For 12 crystals of space group P-3m1 we calculated the densities of states near the Fermi level with r2SCAN+rVV10 in VASP, and the table collects the results. The geometry of each crystal comes from an earlier relaxation with PBE. The mean atomic mass is not a calculated result. It follows directly from the formula.

| crystal | DOS within 0.2 eV of the Fermi level (states/eV per atom) | mean atomic mass (u) |
|---|---|---|
| Zr2HfC3 | 0.13 | 66.2 |
| Al3Pt2 | 0.17 | 94.2 |
| Zr2TaC3 | 0.23 | 66.6 |
| ZrHf2CN2 | 0.26 | 81.4 |
| Hf2CrN3 | 0.29 | 75.2 |
| Hf2NbN3 | 0.31 | 82.0 |
| CrAuTe2 | 0.35 | 126.0 |
| NiCuSn2 | 0.38 | 89.9 |
| NiAgSn2 | 0.41 | 101.0 |
| NiPtSn2 | 0.43 | 122.8 |
| NiAuSn2 | 0.44 | 123.3 |
| Mn3CdTe4 | 0.44 | 98.5 |

Going down a group gives a clean trend here: NiCuSn2 0.38 states/eV per atom, NiAgSn2 0.41 states/eV per atom, NiAuSn2 0.44 states/eV per atom. The density of states near the Fermi level goes up each time. As a rough pattern, crystals with a higher mean atomic mass also tend to have a higher density of states near the Fermi level, though not every pair follows it. Not every pair fits. For CrAuTe2 the mean atomic mass is 126.0 u and for Mn3CdTe4 it is 98.5 u, so CrAuTe2 is ahead there. Its density of states near the Fermi level, however, is lower: 0.35 states/eV per atom for CrAuTe2, 0.44 states/eV per atom for Mn3CdTe4. A quick split helps here: the 3 crystals that contain zirconium come to 0.21 states/eV per atom in mean density of states near the Fermi level, the others to 0.36 states/eV per atom.